Here are the effective electron mass and band gap of 10 crystals of three elements, as obtained from PBE+D3 calculations with SIESTA. The crystal structures were relaxed with PBE beforehand, and these calculations use those geometries.

```
crystal	electron mass (mₑ)	band gap (eV)
Cd2B2O5 (P-1)	0.44	2.490
LaAl3O6 (R3)	0.39	4.576
Cs2BrCl (C2/m)	0.39	4.502
AlGa4P5 (I-4)	0.33	1.673
Al5As4P (R3m)	0.33	1.473
Al3As2P (P3m1)	0.33	1.435
Mg4CdO5 (Immm)	0.30	2.214
AlInO3 (R3c)	0.27	2.260
MgZn5O6 (Cm)	0.20	1.254
ZnSiS3 (R3c)	0.16	0.425
```

The extremes of the band gap are LaAl3O6 at 4.576 eV and ZnSiS3 at 0.425 eV. There is a tendency for the effective electron mass to be larger where the band gap is larger. The trend breaks for AlInO3 and Al5As4P. Although AlInO3 has the larger band gap of the two (2.260 eV and 1.473 eV), its effective electron mass is smaller, at 0.27 mₑ against 0.33 mₑ.

Measured band gaps are usually larger than those calculated with PBE+D3.